## Calculated minimum direct gaps of crystals of two elements

We calculated the minimum direct gaps of 9 crystals of two elements. The method was PBEsol, and the runs were done in PySCF. The atoms were not relaxed in these runs. That step had been done before, with PBE+D3(BJ). The mean atomic mass is given by the composition. The calculations do not produce it.

```
crystal            minimum direct gap (eV)  mean atomic mass (u)
HfSe2 (CdI2 type)                    1.344                 112.1
As2S3 (P2_1/c)                       1.623                  49.2
InS (P6_3/mmc)                       0.670                  73.4
InS (C2/m)                           1.315                  73.4
WS2 (R3m)                            1.966                  82.7
WSe2 (R3m)                           1.701                 113.9
MoS2 (P6_3/mmc)                      1.736                  53.4
WS2 (P6_3/mmc)                       1.882                  82.7
WSe2 (P6_3/mmc)                      1.559                 113.9
```

The minimum direct gap and the mean atomic mass do not track each other here. Knowing one tells you little about the other. In the table, WS2 (R3m) has the largest minimum direct gap. That value is 1.966 eV. At the other end sits InS (P6_3/mmc), with 0.670 eV.